## Computed density of states near the Fermi level, substitution energy, distance to the site's neighbours and change in volume per atom for gallium-doped crystals

The table below lists the density of states near the Fermi level, substitution energy, distance to the site's neighbours and change in volume per atom of 10 gallium-doped crystals, all calculated with r2SCAN+rVV10 in the unnamed code.

| crystal | crystal structure | defect | DOS within 0.4 eV of the Fermi level (states/eV per atom) | substitution energy (eV) | mean distance to neighbours (Å) | change in volume (%) |
|---|---|---|---|---|---|---|
| Ge2SnSb2Te6 | R3m | Ga-doped, cell of 33 atoms | 0.2 | -0.4 | 2.865 | -0.536 |
| Co | hcp | Ga-doped, cell of 36 atoms | 0.8 | -0.2 | 2.501 | 1.097 |
| Ti3NbSi2Ge2 | Pm | Ga-doped, cell of 32 atoms | 0.5 | 0.2 | 2.823 | 0.277 |
| Al5Mo | R-3c | Ga-doped, cell of 48 atoms | 0.2 | 0.3 | 2.783 | 0.012 |
| SnO | P4/nmm | Ga-doped, cell of 32 atoms | 0.1 | 0.4 | 2.142 | -2.896 |
| FeSi | CsCl type | Ga-doped, cell of 32 atoms | 0.2 | 0.5 | 2.404 | 0.606 |
| AlAs | NiAs type | Ga-doped, cell of 48 atoms | 0.2 | 0.8 | 2.646 | 0.259 |
| HfNi2Si2 | I4/mmm | Ga-doped, cell of 25 atoms | 0.5 | 0.9 | 2.321 | 0.847 |
| CoSi2 | fluorite | Ga-doped, cell of 24 atoms | 0.2 | 2.3 | 2.487 | 3.222 |
| NbN | NiAs type | Ga-doped, cell of 48 atoms | 0.2 | 4.1 | 2.262 | -0.035 |

As a rule of thumb, the substitution energy tends to be lower where the distance to the site's neighbours is larger. There are exceptions. Not every crystal fits, though. Ga-doped CoSi2 has a larger distance to the site's neighbours than Ga-doped SnO (2.487 Å against 2.142 Å), yet a higher substitution energy (2.3 eV against 0.4 eV). Of all the crystals in the table, Ga-doped Ge2SnSb2Te6 has the largest distance to the site's neighbours at 2.865 Å, while Ga-doped SnO has the smallest distance to the site's neighbours at 2.142 Å. Each defect is neutral, and its energy assumes that atoms are exchanged with the pure elements.